The table below collects the mean nearest-neighbour distance, density and formation energy of 9 crystals of four elements, all of which were calculated with PBEsol in Quantum ESPRESSO 7.5.

```
crystal             mean nearest-neighbour distance (Å)  density (g/cm³)  formation energy (eV/atom)
NbSi6Ge2C5 (R3m)                                 2.0430              4.2                      0.1231
TaNb2CN2 (P3m1)                                  2.2127             10.4                     -1.0244
Sc2Ga2InN5 (R3m)                                 2.1871              6.4                     -0.8455
Sr2ScNbO6 (P4/mmm)                               2.1257              5.2                     -3.1607
Cd5TeSeS3 (R3m)                                  2.5719              5.3                     -0.5328
MgZnW2O6 (R3)                                    1.9914              8.7                     -1.8990
Al2InSbP2 (P3m1)                                 2.4678              4.0                     -0.2406
RbLiBi2O6 (R3)                                   2.1609              7.1                     -1.0769
AlGaSbAs (Cm)                                    2.5073              4.7                     -0.2095
```

Of all the crystals listed, NbSi6Ge2C5 shows the highest formation energy (0.1231 eV/atom), while the lowest formation energy belongs to Sr2ScNbO6 (-3.1607 eV/atom). Broadly speaking, the formation energy falls as the density rises in this set, so that crystals with a higher density mostly show a lower formation energy. The comparison between TaNb2CN2 and Sr2ScNbO6 does not fit this picture. The density of TaNb2CN2 is 10.4 g/cm³, higher than the 5.2 g/cm³ of Sr2ScNbO6, but the formation energy of TaNb2CN2 is higher, at -1.0244 eV/atom compared with -3.1607 eV/atom. Sr2ScNbO6 and Cd5TeSeS3 have nearly the same density, 5.2 g/cm³ and 5.3 g/cm³, yet their values of formation energy differ clearly, at -3.1607 eV/atom and -0.5328 eV/atom.